The table lists ionisation energy, band gap and electron affinity for 6 films with (10-10) faces, calculated with r2SCAN+D4 in VASP 6.6.1. Geometry relaxation was done separately, with PBEsol.

<table>
<tr><th>crystal</th><th>crystal structure</th><th>film</th><th>ionisation energy (eV)</th><th>band gap (eV)</th><th>electron affinity (eV)</th></tr>
<tr><td>C(10-10)</td><td>P6_3/mmc</td><td>6.5 Å, H-capped</td><td>3.3</td><td>2.7</td><td>0.539</td></tr>
<tr><td>Sr2MgH6(10-10)</td><td>P-3m1</td><td>18.7 Å</td><td>3.0</td><td>2.2</td><td>0.778</td></tr>
<tr><td>Mg2ZnO3(10-10)</td><td>P-3m1</td><td>10.4 Å</td><td>4.0</td><td>0.4</td><td>3.672</td></tr>
<tr><td>CdTe(10-10)</td><td>wurtzite</td><td>15.9 Å</td><td>5.5</td><td>1.6</td><td>3.834</td></tr>
<tr><td>GaN(10-10)</td><td>wurtzite</td><td>11.0 Å</td><td>5.9</td><td>1.9</td><td>3.908</td></tr>
<tr><td>HgTe(10-10)</td><td>wurtzite</td><td>12.0 Å</td><td>5.0</td><td>0.6</td><td>4.379</td></tr>
</table>

Ionisation energy: maximum 5.9 eV (GaN(10-10)), minimum 3.0 eV (Sr2MgH6(10-10)). As a tendency, electron affinity is larger in crystals whose ionisation energy is higher. C(10-10) and Sr2MgH6(10-10) depart from this. The ionisation energy of C(10-10) is higher (3.3 eV against 3.0 eV), but its electron affinity is smaller (0.539 eV against 0.778 eV).